We consider 10 crystals of four elements. Their band gaps were calculated with FLEUR at the LDA (VWN) level and are listed below. Structural relaxation was carried out beforehand, with PBE. The mean atomic mass is not a result of the calculations. It follows directly from the chemical formula.

<table>
<tr><th>crystal</th><th>band gap (eV)</th><th>mean atomic mass (u)</th></tr>
<tr><td>CdHg3Te3S (Pmm2)</td><td>0.00</td><td>141</td></tr>
<tr><td>Ba2ZnBiSb (Ima2)</td><td>0.22</td><td>134</td></tr>
<tr><td>TiBeCdPb2 (P4/nmm)</td><td>0.00</td><td>117</td></tr>
<tr><td>TaWCN (P3m1)</td><td>0.00</td><td>98</td></tr>
<tr><td>KHfAsCl2 (P-6m2)</td><td>0.66</td><td>73</td></tr>
<tr><td>TiTaSiC (R3m)</td><td>0.00</td><td>67</td></tr>
<tr><td>BaLaInO4 (I4mm)</td><td>2.79</td><td>65</td></tr>
<tr><td>ZnAlTlO4 (R3m)</td><td>0.80</td><td>52</td></tr>
<tr><td>Mg2ZrSnO6 (P4/mmm)</td><td>0.57</td><td>35</td></tr>
<tr><td>ScAlGaN3 (Imm2)</td><td>1.53</td><td>31</td></tr>
</table>

- The 3 crystals that contain oxygen have a mean band gap of 1.39 eV, while the others have one of 0.34 eV.
- On the whole, the crystals with the higher mean atomic mass are those with the smaller band gap.
- Compare Ba2ZnBiSb with TiTaSiC. The mean atomic mass is higher for Ba2ZnBiSb (134 u, against 67 u), while the band gap of Ba2ZnBiSb is larger (0.22 eV, against 0.00 eV).